For 13 crystals that contain silicon, elastic constant C11, Young's modulus and maximum zone-centre phonon frequency without LO shift were calculated with SevenNet-l3i5 in SevenNet 0.13.0 and are tabulated below.

| crystal | structure | C11 (GPa) | Young's modulus (GPa) | max. phonon at Γ, no LO shift (cm⁻¹) |
|---|---|---|---|---|
| W2SiGeO8 | I-4 | 372.20 | 186 | 773 |
| NiPtSi | P6_3/mmc | 367.46 | 144 | 383 |
| SiSnC2 | P3m1 | 307.55 | 245 | 858 |
| Co3PtSi3Ge | R3 | 270.83 | 127 | 378 |
| NbWSi3C5 | P3m1 | 270.52 | 154 | 859 |
| RuWSi3Ge | P4mm | 262.60 | 195 | 540 |
| Nb2CoNiSi2 | R-3m | 229.45 | 122 | 354 |
| Co2NiMoSi8 | R3m | 195.51 | 86 | 440 |
| Zr10AlSi6Sn | P-31m | 185.79 | 117 | 320 |
| CoIrSi4 | R-3m | 176.68 | 52 | 368 |
| CoRuSi2Sb2 | R3m | 173.89 | 89 | 288 |
| RuSi | P2_13 | 158.59 | 150 | 421 |
| TiSiO4 | P6_3mc | 140.46 | 68 | 1058 |

Crystals whose Young's modulus is higher tend to have a higher elastic constant C11 as well. One case against the tendency is RuWSi3Ge versus NiPtSi: Young's modulus 195 GPa against 144 GPa, but elastic constant C11 262.60 GPa against 367.46 GPa, so the elastic constant C11 of RuWSi3Ge is lower. SiSnC2 shows the highest Young's modulus here (245 GPa), while CoIrSi4 shows the lowest (52 GPa). For the 5 entries that contain cobalt, the mean Young's modulus comes to 95 GPa, compared with 157 GPa for the rest.

Calculations of this kind do not show whether all of these crystals can be made, and some exist only on paper.